### Fermi velocity, mean nearest-neighbour distance and density of crystals that contain cobalt

Calculations with r2SCAN+rVV10 in the unnamed code give the Fermi velocity, mean nearest-neighbour distance and density of the 12 crystals that contain cobalt shown in the table.

```
crystal  structure  mean Fermi velocity (×10⁵ m/s)  mean nearest-neighbour distance (Å)  density (g/cm³)
Al3Co       P4/mmm                            6.27                                 2.52              4.2
Al2CoAg     P4/mmm                            8.81                                 2.54              6.7
TiCo     CsCl type                            4.14                                 2.58              6.7
Al2CoRu     P4/mmm                            4.84                                 2.50              7.2
Al2CoRu    Heusler                            5.88                                 2.52              7.3
AlFeCo2    Heusler                            6.16                                 2.44              7.4
In2Co       P4/mmm                            5.15                                 2.65              8.4
VCoCu         Imm2                            3.45                                 2.48              8.5
CoRh       WC type                            4.68                                 2.57             10.8
Fe2CoPt       Immm                            4.19                                 2.47             12.1
TaCo2Ru     P4/mmm                            3.50                                 2.61             13.2
TaCo2Rh     P4/mmm                            3.62                                 2.60             13.3
```

Crystals with a higher density tend to have a lower Fermi velocity. Compare In2Co and TiCo: the density is 8.4 g/cm³ for In2Co and 6.7 g/cm³ for TiCo, so In2Co has the higher density. Its Fermi velocity, however, is higher: 5.15 ×10⁵ m/s against 4.14 ×10⁵ m/s. Split the table into the 5 crystals that contain aluminium and the rest. The mean Fermi velocity is 6.39 ×10⁵ m/s for the first group and 4.10 ×10⁵ m/s for the second.